Here 7 nitrogen interstitials in crystals that contain germanium appear with their density of states near the Fermi level and maximum shift of a host atom, each computed with r2SCAN using the unnamed code.

| crystal | crystal structure | defect | DOS within 0.4 eV of the Fermi level (states/eV per atom) | max. shift of a host atom (Å) |
|---|---|---|---|---|
| Ti5Ge3 | P6_3/mcm | N interstitial, cell of 33 atoms | 0.65 | 0.13 |
| Ta2W2Si7Ge | Cm | N interstitial, cell of 37 atoms | 0.24 | 0.16 |
| Sc3GeN2 | P6_3/mmc | N interstitial, cell of 37 atoms | 0.21 | 0.18 |
| Hf3Ge2 | P4/mbm | N interstitial, cell of 31 atoms | 0.45 | 0.21 |
| Pt8Si5Ge3 | Pm | N interstitial, cell of 33 atoms | 0.24 | 0.36 |
| Cu3Ge | P6_3/mmc | N interstitial, cell of 25 atoms | 0.28 | 0.39 |
| Pt2SiGe | P2_1/m | N interstitial, cell of 33 atoms | 0.24 | 0.49 |

The density of states near the Fermi level and the maximum shift of a host atom show no clear relation in this table. The maximum shift of a host atom peaks at 0.49 Å for the N interstitial in Pt2SiGe and bottoms out at 0.13 Å for the N interstitial in Ti5Ge3.